# Band gaps of crystals that contain aluminium

Listed below are the band gaps of 11 crystals that contain aluminium, as calculated with TPSSh in VASP. These calculations start from structures that had already been relaxed with r2SCAN. The column for mean atomic mass comes straight from the formula of each crystal, not from the calculations.

| crystal | band gap (eV) | mean atomic mass (u) |
|---|---|---|
| Al5InAs6 (P3m1) | 1.73 | 58.3 |
| Ca2AlAgS4 (I-42m) | 2.87 | 42.9 |
| Al5InSb6 (P3m1) | 1.24 | 81.7 |
| CaMgAlAgS4 (I-4) | 3.08 | 40.9 |
| AlN (wurtzite) | 5.07 | 20.5 |
| AlGa2As2P (P3m1) | 1.80 | 57.9 |
| Al5InN6 (P3m1) | 2.14 | 27.8 |
| Mg2AlAgS4 (I-42m) | 3.27 | 39.0 |
| AlIn2Cu3O6 (C2/m) | 1.60 | 45.3 |
| Al5InP6 (P3m1) | 2.03 | 36.3 |
| AlGa2Sb2P (P3m1) | 0.81 | 73.5 |

The largest band gap in the table belongs to AlN, at 5.07 eV, and the smallest to AlGa2Sb2P, at 0.81 eV. On the whole, mean atomic mass and band gap move in opposite directions: where the mean atomic mass is higher, the band gap tends to be smaller. Against this tendency, Ca2AlAgS4 has a higher mean atomic mass than Al5InP6 (42.9 u against 36.3 u) but a larger band gap (2.87 eV against 2.03 eV). For the crystals that contain phosphorus, 3 in number, the mean band gap is 1.55 eV. The rest come to 2.62 eV. These results say nothing about whether each crystal can be made. A number of them exist only on paper.